Computed electron affinity, minimum direct gap and ionisation energy of selected films that contain antimony

Using the unnamed code at the PBEsol level, we calculated the electron affinity, minimum direct gap and ionisation energy of 17 films that contain antimony. The values are listed below.

```
crystal           crystal structure                     film  electron affinity (eV)  minimum direct gap (eV)  ionisation energy (eV)
Rh4SbAs3Te4(001)                  –  12 Å, Sb at the surface                     4.6                     0.28                     4.8
KSbO3(10-11)                    R-3                    4.5 Å                     3.2                     2.60                     5.7
AlInSbAs(11-20)                P3m1                   13.0 Å                     4.1                     0.78                     4.9
AlGaInSb2P(110)              C222_1                   11.5 Å                     3.7                     0.72                     4.4
GaInSbAs(11-20)                P3m1                    6.4 Å                     4.4                     1.05                     5.0
BSbO4(110)                 I4_1/amd                    8.9 Å                     6.6                     1.53                     8.1
MgSb2O6(100)               P4_2/mnm                    9.4 Å                     6.4                     1.76                     8.2
Al3SbAsP(010)                    Cm                    8.2 Å                     4.3                     1.22                     5.3
Sr2GaSbO6(100)                 I4/m                    8.3 Å                     4.8                     1.21                     6.0
Ga2SbAs(11-20)                    –   8 Å, As at the surface                     4.0                     0.93                     4.7
RbSbF6(11-20)                   R-3                    3.9 Å                     3.9                     5.66                     9.5
Al2SbP(11-20)                  P3m1                   10.2 Å                     4.1                     1.11                     5.0
RbGaSbH(11-20)                 P3m1                    8.7 Å                     2.8                     1.63                     4.2
Ga3InSbAs3(010)                  Cm                    6.2 Å                     4.8                     0.47                     4.9
AlGa2Sb3(110)                C222_1                    5.8 Å                     4.1                     0.62                     4.5
Ga5SbAs2P2(100)                Imm2                    8.0 Å                     4.1                     0.71                     4.7
Ga4SbAsP2(010)                   Cm                    4.0 Å                     3.7                     1.69                     5.3
```

Crystals with a larger minimum direct gap tend to have a higher ionisation energy as well, although the trend is not perfect. The trend does not hold everywhere. Compare RbGaSbH(11-20) and AlInSbAs(11-20), with a minimum direct gap of 1.63 eV and 0.78 eV respectively. Although RbGaSbH(11-20) has the larger minimum direct gap, its ionisation energy of 4.2 eV is lower than the 4.9 eV found for AlInSbAs(11-20). Of the crystals in the table, RbSbF6(11-20) has the largest minimum direct gap (5.66 eV) and Rh4SbAs3Te4(001) the smallest minimum direct gap (0.28 eV).